## Defect formation energy, maximum shift of a host atom and outward shift of the neighbours in a set of point defects in crystals that contain niobium

Listed here are 13 point defects in crystals that contain niobium with their defect formation energy, maximum shift of a host atom and outward shift of the neighbours, calculated at the PBEsol level using VASP.

```
crystal    crystal structure                                                      defect  defect formation energy (eV)  max. shift of a host atom (Å)  mean outward shift of neighbours (Å)
Ta4NbN5                P-6m2           Nb-on-Ta antisite (site 2 of 2), cell of 40 atoms                        −0.057                          0.009                                  0.01
Ta2NbN3                 Amm2                         Ta-on-Nb antisite, cell of 30 atoms                         0.040                          0.011                                 −0.01
Ta3NbC4                 Pmmm           Nb-on-Ta antisite (site 1 of 2), cell of 32 atoms                         0.041                          0.011                                  0.01
NbVC                    P3m1                          V-on-Nb antisite, cell of 27 atoms                         0.087                          0.032                                 −0.03
YNbB4                   Pmmm                          Y-on-Nb antisite, cell of 24 atoms                         0.887                          0.048                                  0.04
TiNbCN                   R3m                                 N vacancy, cell of 27 atoms                         2.125                          0.093                                  0.07
TaNbN2                  Pmm2                  Nb vacancy (site 1 of 2), cell of 23 atoms                         4.100                          0.110                                  0.08
Y2TaNbO8                  C2            Nb-on-Y antisite (site 1 of 2), cell of 24 atoms                         5.435                          0.136                                 −0.10
Nb3CN2                 P-6m2          Nb vacancy (next to 3 C and 3 N), cell of 23 atoms                         4.487                          0.137                                  0.11
Ba2NbSnO6             P4/mmm                                Ba vacancy, cell of 29 atoms                         2.919                          0.140                                  0.08
TaNbO5                    Pm                   O vacancy (site 4 of 5), cell of 27 atoms                         5.837                          0.200                                  0.02
Ti2NbCo8W               Pmm2  Ti vacancy (next to 12 Co, 2 Ti and 2 W), cell of 23 atoms                         3.440                          0.309                                 −0.04
Nb4GaS8                F-43m                   S vacancy (4-fold site), cell of 25 atoms                         3.007                          0.621                                 −0.62
```

The S vacancy in Nb4GaS8 has the largest maximum shift of a host atom in the table, at 0.621 Å, while the Nb-on-Ta antisite in Ta4NbN5 has the smallest, at 0.009 Å. Crystals with a higher defect formation energy mostly have a larger maximum shift of a host atom as well. The Nb-on-Y antisite in Y2TaNbO8 does not fit this tendency: its defect formation energy is higher than that of the S vacancy in Nb4GaS8 (5.435 eV against 3.007 eV), yet its maximum shift of a host atom is smaller (0.136 Å against 0.621 Å). The energies listed are those of neutral defects, where atoms are exchanged with the pure elements.